The table gives the density and mean nearest-neighbour distance calculated for 10 crystals of four elements. The calculations were performed with CP2K at the PBE level. The mean atomic mass is included for reference and is derived from the chemical formula rather than from the calculations.

```
crystal      structure  density (g/cm³)  mean nearest-neighbour distance (Å)  mean atomic mass (u)
ZnCdHgTe3           Cm             6.15                                 2.75                126.86
In4SbAsP2        P-4m2             4.99                                 2.66                 89.74
NiPt3Si2Ge2         Pm            11.35                                 2.42                105.67
Rb2ScInF6        Fm-3m             3.63                                 2.35                 44.47
Co2PdRuSi8         R3m             5.34                                 2.35                 45.84
AlGaBAs3          P3m1             4.48                                 2.29                 55.38
Ca2ZrTiO6       P4/mmm             3.99                                 2.13                 31.52
NaLiCr2F8         Immm             3.16                                 1.96                 23.83
ScCuW2O8          C2/c             7.16                                 1.89                 50.35
HfW2GeO10         Pmm2             7.23                                 1.85                 55.63
```

A higher mean atomic mass is generally accompanied by a higher density, although the trend is not strict. This tendency does not hold for In4SbAsP2 and ScCuW2O8. Although In4SbAsP2 has the higher mean atomic mass of the two (89.74 u against 50.35 u), its density, 4.99 g/cm³, is lower than that of ScCuW2O8, 7.16 g/cm³. Despite its heavier atoms, In4SbAsP2 is less dense than ScCuW2O8 because its atoms take up more room, with a volume per atom of 29.846 Å³ against 11.682 Å³. As the density is the mean atomic mass divided by the volume per atom, this fully accounts for the result. Of all entries, NiPt3Si2Ge2 shows the highest density (11.35 g/cm³) and NaLiCr2F8 the lowest (3.16 g/cm³).